### Sheets that contain tungsten: work function and mean nearest-neighbour distance

This table gives calculated values of the work function and mean nearest-neighbour distance for 7 sheets that contain tungsten, with every calculation done in GPAW at the PBE level.

```
crystal	work function (eV)	mean nearest-neighbour distance (Å)
WMo3S8	5.755	2.41
TiWTe4	5.000	2.76
W3MoTe8	4.484	2.75
W4Te7S	4.355	2.70
ReWMo2S8	4.309	2.40
ReWMo2Te8	4.078	2.71
ReWMo2Se8	4.026	2.53
```

Comparing the mean nearest-neighbour distance with the work function, no clear relation between the two can be seen for these crystals. The work function ranges from 4.026 eV for ReWMo2Se8, which has the smallest work function, up to 5.755 eV for WMo3S8, which has the largest work function.